**Crystals that contain tantalum: maximum zone-centre phonon frequency without LO shift, elastic constant C33, Young's modulus and elastic constant C13**

The table below gives the maximum zone-centre phonon frequency without LO shift, elastic constant C33, Young's modulus and elastic constant C13 of 14 crystals that contain tantalum. All values come from MACE-MPA-0+D3(BJ) calculations carried out in MACE.

| crystal | structure | max. phonon at Γ, no LO shift (cm⁻¹) | C33 (GPa) | Young's modulus (GPa) | C13 (GPa) |
|---|---|---|---|---|---|
| LuTaO4 | I-4m2 | 678.8 | 208.90 | 135 | 128.72 |
| K3TaSb2O9 | P-3m1 | 838.7 | 285.07 | 271 | 93.35 |
| Cs2TaNbO6 | P4/mmm | 685.6 | 323.30 | 270 | 93.59 |
| LaMg2TaO6 | R-3 | 754.4 | 250.64 | 198 | 85.11 |
| LaTaSn2O6 | R-3 | 743.7 | 113.37 | 45 | 39.80 |
| Ba2TaGaN4 | P4mm | 729.4 | 162.69 | 107 | 65.97 |
| LaTaPb2O6 | R-3 | 730.9 | 179.34 | 97 | 81.19 |
| Na2TaNbO6 | P4/mmm | 904.6 | 413.75 | 257 | 76.13 |
| Li2TaNbO6 | R-3 | 898.5 | 253.18 | 238 | 98.94 |
| Li2TaVO6 | R-3 | 857.6 | 258.80 | 247 | 100.75 |
| ScTaSi2O8 | I-4m2 | 1016.4 | 465.78 | 257 | 137.30 |
| NaTaO3 | P4/mbm | 913.6 | 448.75 | 259 | 67.85 |
| Li2TaAsO6 | R3 | 751.8 | 127.19 | 127 | 17.29 |
| LuTaSi2O8 | I-4 | 854.0 | 310.63 | 279 | 145.88 |

For the Young's modulus, LuTaSi2O8 marks the upper end of the table at 279 GPa, and LaTaSn2O6 marks the lower end at 45 GPa. The Young's modulus and the elastic constant C33 largely move together: where the Young's modulus is higher, the elastic constant C33 is usually higher too. One exception concerns LuTaSi2O8 and ScTaSi2O8: LuTaSi2O8 has the higher Young's modulus, 279 GPa compared with 257 GPa, but its elastic constant C33, 310.63 GPa, is lower than the 465.78 GPa of ScTaSi2O8. For the 3 crystals that contain lanthanum, the Young's modulus averages 113 GPa. The remaining crystals average 222 GPa.